The following table gives calculated values for the electron affinity and minimum direct gap of 9 films that contain nitrogen. The calculations were carried out in Quantum ESPRESSO with PBE.

| crystal | crystal structure | film | electron affinity (eV) | minimum direct gap (eV) |
|---|---|---|---|---|
| Sc4InN5(100) | I4/m | 7.2 Å | 2.262 | 1.636 |
| LiSiNO(100) | Pca2_1 | 13.1 Å | 2.362 | 3.724 |
| TiHgN2(11-20) | P3m1 | 6.9 Å | 3.136 | 1.501 |
| Al5Ga3B2N10(11-20) | – | 8 Å, B at the surface | 3.188 | 2.111 |
| GaAl3N4(11-20) | P3m1 | 6.3 Å | 3.377 | 2.430 |
| MgSiN2(11-20) | P3m1 | 4.7 Å | 3.600 | 1.562 |
| Al2GaInN4(010) | Cm | 8.1 Å | 4.047 | 1.388 |
| ZnSiN2(11-20) | P3m1 | 6.1 Å | 4.122 | 1.295 |
| Ga2In2AsPN2(11-20) | – | 8 Å, P at the surface | 4.648 | 0.603 |

Broadly speaking, the minimum direct gap decreases as the electron affinity increases in this set, so that a larger electron affinity generally means a smaller minimum direct gap. The tendency does not hold for every pair. Compare GaAl3N4(11-20) and Sc4InN5(100): GaAl3N4(11-20) has the larger electron affinity (3.377 eV against 2.262 eV), while its minimum direct gap is larger (2.430 eV against 1.636 eV). Of the crystals in the table, 3 contain indium. Their mean minimum direct gap is 1.209 eV, whereas the remaining crystals have a mean of 2.104 eV.